Mean nearest-neighbour distance, formation energy and density for a set of crystals that contain phosphorus: calculated values

Calculations with PBE+D3(BJ) in VASP 6.6.1 were carried out for 8 crystals that contain phosphorus. The table gives the resulting mean nearest-neighbour distance, formation energy and density. The mean atomic mass requires no calculation of the crystal, as it is fixed by the chemical formula.

| crystal | mean atomic mass (u) | mean nearest-neighbour distance (Å) | formation energy (eV/atom) | density (g/cm³) |
|---|---|---|---|---|
| VPC2 (P6_3mc) | 26.48 | 1.828 | 0.29 | 4.28 |
| BP (P6_3/mmc) | 20.89 | 1.846 | 0.01 | 2.26 |
| AlGaBP3 (P6_3mc) | 33.41 | 2.201 | 0.09 | 3.53 |
| GaPTe2S2 (C2) | 70.00 | 2.261 | −0.16 | 4.12 |
| NbPS4 (Cm) | 42.02 | 2.289 | −0.61 | 3.93 |
| Hg2PI (P3m1) | 139.76 | 2.617 | −0.09 | 7.29 |
| ScTl2AsP2 (P-6m2) | 98.43 | 2.617 | 0.02 | 5.82 |
| In4SbAs2P (Amm2) | 95.23 | 2.626 | −0.11 | 5.39 |

The largest mean nearest-neighbour distance in the table belongs to In4SbAs2P (2.626 Å), the smallest to VPC2 (1.828 Å). A higher mean atomic mass mostly goes together with a larger mean nearest-neighbour distance in this table. One departure from the trend concerns Hg2PI and In4SbAs2P. With a mean atomic mass of 139.76 u, Hg2PI lies above In4SbAs2P at 95.23 u, but its mean nearest-neighbour distance, 2.617 Å, is smaller than that of In4SbAs2P, 2.626 Å.

The calculations give no indication of whether each of these crystals can be produced. Some of them have so far been described only in theory.